Arsenic-doped crystals that contain sulfur compared by substitution energy and change in volume per atom

Here are 9 arsenic-doped crystals that contain sulfur with their substitution energy and change in volume per atom, all calculated with PBE+D3(BJ) in the unnamed plane-wave code.

```
crystal    crystal structure                                                              defect  substitution energy (eV)  change in volume (%)
Hf2SeS3                 P3m1                                          As-doped, cell of 24 atoms                       2.7                  -0.7
ZrHfSe2S2               P3m1                                          As-doped, cell of 24 atoms                       2.6                  -0.9
Hf2Se3S                 P3m1                                          As-doped, cell of 24 atoms                       2.6                  -1.1
GaIn3Se3S               P3m1  As-doped, −3% biaxial strain in the (0001) plane, cell of 32 atoms                       2.0                  -1.7
WSeS                    P3m1                                          As-doped, cell of 48 atoms                       2.0                   0.0
In4Se3S                 P3m1                                          As-doped, cell of 32 atoms                       1.6                  -0.7
TaSnSe2S2                 Pm                                          As-doped, cell of 24 atoms                       1.5                   0.4
WMo3Te7S                  Pm                                          As-doped, cell of 48 atoms                       1.3                  -0.4
Pt2TeSe2S               P3m1                                          As-doped, cell of 24 atoms                       0.1                   0.6
```

On the whole, the substitution energy falls as the change in volume per atom rises: where the change in volume per atom is larger, the substitution energy tends to be lower. Compare As-doped Hf2SeS3 with As-doped GaIn3Se3S. The change in volume per atom is -0.7 % for As-doped Hf2SeS3 and -1.7 % for As-doped GaIn3Se3S. The substitution energy is 2.7 eV and 2.0 eV. So As-doped Hf2SeS3 has the larger change in volume per atom and yet the higher substitution energy. The change in volume per atom ranges from -1.7 % for As-doped GaIn3Se3S up to 0.6 % for As-doped Pt2TeSe2S.

Each defect is neutral, and its energy is for atoms exchanged with the pure elements.